Maximum zone-centre phonon frequency without LO shift and effective electron mass of crystals of space group C2/m that contain carbon

Below are maximum zone-centre phonon frequency without LO shift and effective electron mass of 6 crystals of space group C2/m that contain carbon. All values were calculated in the unnamed code with PBEsol.

```
crystal    max. phonon at Γ, no LO shift (cm⁻¹)  electron mass (mₑ)
Lu2C2O7                                    1090                0.92
Na2CO3                                     1436                0.62
Y2C3N6                                     2081                0.78
GeSe4C                                      853                0.18
Mg2ZnC3N6                                  2096                0.96
SnCO4                                      1113                0.51
```

The maximum zone-centre phonon frequency without LO shift is highest for Mg2ZnC3N6 (2096 cm⁻¹) and lowest for GeSe4C (853 cm⁻¹). Crystals with a larger effective electron mass mostly have a higher maximum zone-centre phonon frequency without LO shift. Compared with Na2CO3, Lu2C2O7 has the larger effective electron mass (0.92 mₑ against 0.62 mₑ), yet its maximum zone-centre phonon frequency without LO shift of 1090 cm⁻¹ is lower than the 1436 cm⁻¹ of Na2CO3. Averaged over the 3 crystals that contain oxygen, the maximum zone-centre phonon frequency without LO shift is 1213 cm⁻¹. Over the others it is 1677 cm⁻¹.